Here are density of states near the Fermi level and surface energy for 7 films with (11-20) faces that contain palladium. Every value was calculated with LDA, using VASP.

| crystal | crystal structure | film | DOS within 0.2 eV of the Fermi level (states/eV per atom) | surface energy (J/m²) |
|---|---|---|---|---|
| PdSb(11-20) | NiAs type | 8.1 Å | 0.48 | 1.027 |
| ZnPd(11-20) | R-3m | 7.1 Å | 0.34 | 1.686 |
| Al3NiPd(11-20) | P3m1 | 6.1 Å | 0.44 | 1.752 |
| AuPd(11-20) | R-3m | 7.0 Å | 0.79 | 1.820 |
| Ni2PdPtSi2(11-20) | P3m1 | 7.7 Å | 0.51 | 1.850 |
| CoPdO2(11-20) | R-3m | 8.4 Å | 0.54 | 1.966 |
| NiPd(11-20) | R-3m | 3.9 Å | 1.94 | 2.351 |

By and large, the surface energy is higher for crystals whose density of states near the Fermi level is higher. Not every crystal follows the trend. For PdSb(11-20) the density of states near the Fermi level is 0.48 states/eV per atom, higher than the 0.34 states/eV per atom of ZnPd(11-20), and still its surface energy (1.027 J/m²) is lower than that of ZnPd(11-20) (1.686 J/m²). NiPd(11-20) has the highest surface energy here (2.351 J/m²), and PdSb(11-20) the lowest (1.027 J/m²). Averaged over the 3 crystals that contain nickel, the surface energy is 1.984 J/m², compared with 1.625 J/m² for the rest.